Sulfur interstitials in crystals that contain sulfur: maximum gap near the Fermi level and maximum shift of a host atom

Here we list 7 sulfur interstitials in crystals that contain sulfur together with their maximum gap near the Fermi level and maximum shift of a host atom. The values are results of PBEsol calculations that we run in Quantum ESPRESSO 7.5.

| crystal | crystal structure | defect | max. gap near the Fermi level (eV) | max. shift of a host atom (Å) |
|---|---|---|---|---|
| Zn4Te2SeS | P-42m | S interstitial, cell of 33 atoms | 1.22 | 1.05 |
| Al2S3 | R-3c | S interstitial, cell of 31 atoms | 1.53 | 0.79 |
| Sc2SO2 | P6_3/mmc | S interstitial, cell of 31 atoms | 0.79 | 1.00 |
| CaSO4 | P6_222 | S interstitial, cell of 37 atoms | 2.01 | 4.32 |
| Pb5SeS4 | R-3m | S interstitial, cell of 31 atoms | 0.35 | 1.01 |
| Cd2SeS | R3m | S interstitial, cell of 29 atoms | 0.65 | 1.17 |
| MgIn2S4 | spinel | S interstitial, cell of 29 atoms | 0.87 | 0.89 |

At the top of the range for maximum gap near the Fermi level stands the S interstitial in CaSO4 with 2.01 eV. At the bottom stands the S interstitial in Pb5SeS4 with 0.35 eV. We find no clear link between maximum shift of a host atom and maximum gap near the Fermi level in these data.